For 9 crystals of four elements I ran PBE calculations in GPAW. The table gives the resulting effective hole mass, mean nearest-neighbour distance and formation energy.

```json
[
  {"crystal": "HfAl2PbO6", "structure": "Imm2", "hole mass (mₑ)": 1.288, "mean nearest-neighbour distance (Å)": 1.9854, "formation energy (eV/atom)": -2.538},
  {"crystal": "Cs2Al2SO3", "structure": "R-3m", "hole mass (mₑ)": 1.878, "mean nearest-neighbour distance (Å)": 2.2619, "formation energy (eV/atom)": -2.167},
  {"crystal": "CdSi2SnO7", "structure": "C2", "hole mass (mₑ)": 1.864, "mean nearest-neighbour distance (Å)": 1.7378, "formation energy (eV/atom)": -2.106},
  {"crystal": "MgZn2CdO4", "structure": "P-42m", "hole mass (mₑ)": 0.493, "mean nearest-neighbour distance (Å)": 2.0272, "formation energy (eV/atom)": -1.587},
  {"crystal": "CsSnPbCl5", "structure": "Fmmm", "hole mass (mₑ)": 2.025, "mean nearest-neighbour distance (Å)": 2.8467, "formation energy (eV/atom)": -1.387},
  {"crystal": "BaMg2AsP", "structure": "P4mm", "hole mass (mₑ)": 0.523, "mean nearest-neighbour distance (Å)": 2.7018, "formation energy (eV/atom)": -0.880},
  {"crystal": "Al2Ag2TeSe3", "structure": "C2", "hole mass (mₑ)": 0.312, "mean nearest-neighbour distance (Å)": 2.5182, "formation energy (eV/atom)": -0.544},
  {"crystal": "Al4Sb2AsP", "structure": "P3m1", "hole mass (mₑ)": 0.253, "mean nearest-neighbour distance (Å)": 2.5225, "formation energy (eV/atom)": -0.301},
  {"crystal": "Ge6SnTe6Se", "structure": "Cm", "hole mass (mₑ)": 0.247, "mean nearest-neighbour distance (Å)": 2.8188, "formation energy (eV/atom)": -0.135}
]
```

A higher formation energy tends to go with a smaller effective hole mass, though not in every case. CsSnPbCl5 and HfAl2PbO6 go against this. CsSnPbCl5 has the higher formation energy (-1.387 eV/atom against -2.538 eV/atom), yet its effective hole mass is larger: 2.025 mₑ against 1.288 mₑ. The formation energy is highest for Ge6SnTe6Se, with -0.135 eV/atom, and lowest for HfAl2PbO6, with -2.538 eV/atom. Crystals that contain oxygen (4 of them) show a mean formation energy of -2.099 eV/atom. The others show -0.649 eV/atom.